Calculated values of mean nearest-neighbour distance and formation energy for 16 crystals that contain vanadium follow. Method: WC, program: SIESTA.

| crystal | structure | mean nearest-neighbour distance (Å) | formation energy (eV/atom) |
|---|---|---|---|
| YVO4 | I4_1/amd | 1.809 | -3.19 |
| VWO5 | I4mm | 1.810 | -2.22 |
| TiVO4 | Pnc2 | 1.865 | -2.86 |
| Sr3V2O8 | R-3m | 1.888 | -3.04 |
| TiV2WO8 | Pm | 1.912 | -2.61 |
| Ti3VO8 | C2/m | 1.925 | -3.11 |
| VRu2WO8 | Cmmm | 1.929 | -1.85 |
| VW3O8 | Cmmm | 1.955 | -2.19 |
| Ca3VN3 | Cmcm | 2.072 | -1.43 |
| TiVC2 | R-3m | 2.095 | -0.79 |
| Ba2TiVO6 | P4/mmm | 2.126 | -3.17 |
| HfVCN | R3m | 2.147 | -1.25 |
| Hf2VC3 | I4/mmm | 2.157 | -0.76 |
| Ta3VS10 | Amm2 | 2.236 | -0.63 |
| VFeSb | half-Heusler | 2.492 | -0.17 |
| ScVSiGe | P2_1 | 2.501 | -0.58 |

ScVSiGe has the largest mean nearest-neighbour distance in the table, 2.501 Å, and YVO4 the smallest, 1.809 Å. The mean nearest-neighbour distance and the formation energy tend to increase together across the table. Counterexample: Ba2TiVO6, mean nearest-neighbour distance 2.126 Å, formation energy -3.17 eV/atom, against VWO5, mean nearest-neighbour distance 1.810 Å, formation energy -2.22 eV/atom. The mean nearest-neighbour distance is larger for Ba2TiVO6, the formation energy lower. The mean nearest-neighbour distance barely differs between Ti3VO8 (1.925 Å) and VRu2WO8 (1.929 Å). The formation energy does: -3.11 eV/atom against -1.85 eV/atom.